# Computed defect formation energy, maximum shift of a host atom and outward shift of the neighbours of point defects in crystals that contain platinum

The defect formation energy, maximum shift of a host atom and outward shift of the neighbours shown here for 17 point defects in crystals that contain platinum come from SevenNet-0 calculations run in SevenNet.

| crystal | crystal structure | defect | defect formation energy (eV) | max. shift of a host atom (Å) | mean outward shift of neighbours (Å) |
|---|---|---|---|---|---|
| PtTe2 | CdI2 type | Pt-on-Te antisite, cell of 27 atoms | 0.2 | 0.486 | -0.26 |
| PtSi | Pnma | Si-on-Pt antisite, cell of 32 atoms | 3.3 | 0.328 | 0.02 |
| NiPtSi2 | Pmn2_1 | Si-on-Pt antisite, cell of 32 atoms | 2.0 | 0.242 | 0.00 |
| TiPtGe | R3m | Pt-on-Ge antisite, −0.5% biaxial strain in the (111) plane, cell of 24 atoms | 0.7 | 0.194 | 0.10 |
| Ti2Pt2SiGe | P-4m2 | Pt-on-Ge antisite, −0.75% biaxial strain in the (001) plane, cell of 48 atoms | 0.4 | 0.169 | 0.17 |
| Fe2Ni3Pt3 | Pmm2 | Pt-on-Fe antisite (site 2 of 2), cell of 32 atoms | 0.5 | 0.108 | 0.05 |
| Hf2AlPt2Sb | I-42d | Sb-on-Al antisite, cell of 24 atoms | 0.3 | 0.101 | 0.10 |
| TiPt3 | Cmmm | Pt vacancy (site 1 of 2), −0.5% biaxial strain in the (110) plane, cell of 31 atoms | 1.3 | 0.087 | -0.04 |
| Al6CuPt | P4/mmm | Cu-on-Al antisite (site 1 of 3), cell of 32 atoms | 0.2 | 0.076 | -0.03 |
| NiPtMo | Imm2 | Mo-on-Ni antisite, cell of 27 atoms | 0.5 | 0.071 | 0.02 |
| Al3Pt2 | P-3m1 | Al vacancy (6-fold site), cell of 29 atoms | -0.1 | 0.057 | 0.02 |
| FeNi6Pt | Fm-3m | Ni-on-Pt antisite, cell of 32 atoms | 0.3 | 0.057 | -0.06 |
| Sr2AgPtAs2 | P-6m2 | Pt vacancy, cell of 23 atoms | 1.1 | 0.054 | 0.01 |
| Pt2Si | Fmmm | Si vacancy, +1.2% biaxial strain in the (110) plane, cell of 23 atoms | 0.6 | 0.044 | -0.04 |
| NbCo4Pt | F-43m | Pt vacancy, cell of 23 atoms | 2.9 | 0.044 | -0.02 |
| Nb3Pt | Pm-3n | Pt vacancy, cell of 31 atoms | 2.3 | 0.036 | -0.04 |
| K2PtH6 | Fm-3m | K vacancy, cell of 35 atoms | 2.0 | 0.029 | 0.02 |

Of all entries, the Pt-on-Ge antisite in Ti2Pt2SiGe has the largest outward shift of the neighbours, at 0.17 Å, and the Pt-on-Te antisite in PtTe2 the smallest, at -0.26 Å. In these data, outward shift of the neighbours and maximum shift of a host atom do not appear to be related in any clear way.

Defect energies refer to neutral defects and to atoms exchanged with the pure elements.